For 9 crystals of two elements, the net spin moments per atom were calculated with LDA, using GPAW, and the results are collected in the table. The structures used here had been relaxed beforehand with a different method, r2SCAN+rVV10. The mean atomic mass in the table is not a calculated result but follows directly from the formula.

```
crystal  structure  net moment per atom (μB)  mean atomic mass (u)
FeCl2    CdI2 type                     0.000                  42.2
FeI2     CdI2 type                     0.000                 103.2
FeBr2    CdI2 type                     0.000                  71.9
ReCl6          R-3                     0.051                  57.0
VSe2      P6_3/mmc                     0.246                  69.6
VTe2      P6_3/mmc                     0.280                 102.0
NiBr2         R-3m                     0.667                  72.8
CrCl3          R-3                     0.750                  39.6
MnTe2       P6_3mc                     0.974                 103.4
```

Splitting the table into the 3 crystals that contain iron and the rest gives mean net spin moment per atom values of 0.000 μB and 0.495 μB. Sorting by net spin moment per atom does not put the mean atomic mass values into any recognisable order.